Below, the table shows the Fermi velocities of 19 crystals of the WC type, as we calculate them with PBE in Elk 10.4.9. The column for mean atomic mass needs no calculation, since the formula alone determines it.

| crystal | mean Fermi velocity (×10⁵ m/s) | mean atomic mass (u) |
|---|---|---|
| ZrTe | 2.734 | 109 |
| GeTe | 7.271 | 100 |
| MoN | 6.161 | 55 |
| TiIn | 2.709 | 81 |
| NbCu | 4.821 | 78 |
| WP | 6.592 | 107 |
| HfCu | 3.127 | 121 |
| AgAu | 12.353 | 152 |
| GaSb | 10.992 | 96 |
| AlSb | 12.049 | 74 |
| MoP | 5.975 | 63 |
| InSb | 10.583 | 118 |
| TiCu | 2.696 | 56 |
| WN | 6.954 | 99 |
| InN | 3.997 | 64 |
| GaN | 4.985 | 42 |
| SiC | 10.772 | 20 |
| YTe | 2.669 | 108 |
| TaCu | 4.743 | 122 |

At 12.353 ×10⁵ m/s, the Fermi velocity of AgAu is the highest Fermi velocity in the table. The lowest Fermi velocity belongs to YTe, with 2.669 ×10⁵ m/s. Sorting the crystals by mean atomic mass does not bring the Fermi velocity into any clear order. Averaged over the 3 crystals that contain antimony, the Fermi velocity is 11.208 ×10⁵ m/s. For the remaining crystals, the mean is 5.535 ×10⁵ m/s.